## The minimum direct gap, ionisation energy, electron affinity and mean nearest-neighbour distance of sheets that contain sulfur

For 13 sheets that contain sulfur, the minimum direct gap, ionisation energy, electron affinity and mean nearest-neighbour distance were calculated with r2SCAN+D3(BJ) in VASP 6.6.1, and the results are collected in the following table.

| crystal | form | minimum direct gap (eV) | ionisation energy (eV) | electron affinity (eV) | mean nearest-neighbour distance (Å) |
|---|---|---|---|---|---|
| ZrSnS4 | 3 layers | 1.24 | 6.90 | 6.4 | 2.55 |
| TiSn2S6 | 2 layers | 1.22 | 6.73 | 5.9 | 2.50 |
| ZrHf3Se3S5 | single layer | 1.15 | 6.23 | 5.2 | 2.57 |
| PdPt3S8 | single layer | 1.59 | 6.60 | 5.2 | 2.38 |
| SnS2 | parallel, S over a deeper S | 2.15 | 7.07 | 5.1 | 2.57 |
| HfS2 | 4 layers | 2.27 | 6.67 | 5.1 | 2.54 |
| ZrHf2Se2S4 | 2 layers | 1.25 | 6.29 | 5.1 | 2.56 |
| InS | 4 layers | 1.54 | 6.14 | 4.6 | 2.52 |
| MoS2 | 5 layers | 1.77 | 5.46 | 4.4 | 2.40 |
| WMoS4 | single layer | 1.86 | 6.01 | 4.2 | 2.40 |
| Bi2S2O | single layer | 1.16 | 5.09 | 3.9 | 2.49 |
| SiS2 | 2 layers | 2.44 | 5.85 | 3.8 | 2.15 |
| GaS | 4 layers | 2.49 | 5.93 | 3.8 | 2.33 |

The ionisation energy ranges from 5.09 eV for Bi2S2O to 7.07 eV for SnS2. As a rule, though not without exceptions, the crystals with the higher ionisation energies are also those with the larger electron affinities. Comparison of SnS2 with ZrHf3Se3S5 shows a departure from this pattern. The ionisation energy of SnS2 is higher (7.07 eV compared with 6.23 eV), whereas its electron affinity is smaller (5.1 eV compared with 5.2 eV). When the 3 crystals that contain tin are taken separately, their ionisation energies average 6.90 eV. The other crystals average 6.03 eV.